Each row is one of 10 point defects in crystals that contain zirconium. The maximum gap near the Fermi level and maximum atomic spin moment come from calculations with HSE06. The program was VASP. Structural relaxation was done first, with PBEsol, not with the method used for the values here.

| crystal | crystal structure | defect | max. gap near the Fermi level (eV) | max. spin moment of an atom (μB) |
|---|---|---|---|---|
| ZrHfGe2O8 | I-4m2 | Sb-doped, cell of 36 atoms | 3.18 | 0.2 |
| Zr3Si3N8 | R3 | N vacancy (next to 3 Si), cell of 27 atoms | 1.62 | 0.1 |
| ZrHf3O8 | P-42m | Sc-doped, cell of 24 atoms | 5.60 | 0.1 |
| ZrHfSi2O8 | I-4m2 | Si vacancy (site 2 of 2), cell of 35 atoms | 3.21 | 0.8 |
| Zr2HfTiO8 | P-42m | La-doped, cell of 24 atoms | 4.21 | 0.3 |
| ZrSiC2 | R3m | N-doped, +3.6% biaxial strain in the (0001) plane, cell of 28 atoms | 1.79 | 0.1 |
| ZrO2 | P4_2/nmc | Ga-doped, cell of 24 atoms | 5.26 | 0.1 |
| ZrHfO4 | P-4m2 | Hf vacancy, cell of 23 atoms | 2.71 | 0.7 |
| Cs2ZrI6 | Fm-3m | 12.5% Ba | 2.02 | 0.3 |
| BaZrS3 | Pnma | 4.17% Cl | 1.14 | 0.2 |

Do not look for a pattern between maximum atomic spin moment and maximum gap near the Fermi level here. The table shows none. 6 crystals in the table contain oxygen. Their mean maximum gap near the Fermi level is 4.03 eV. The rest average 1.64 eV.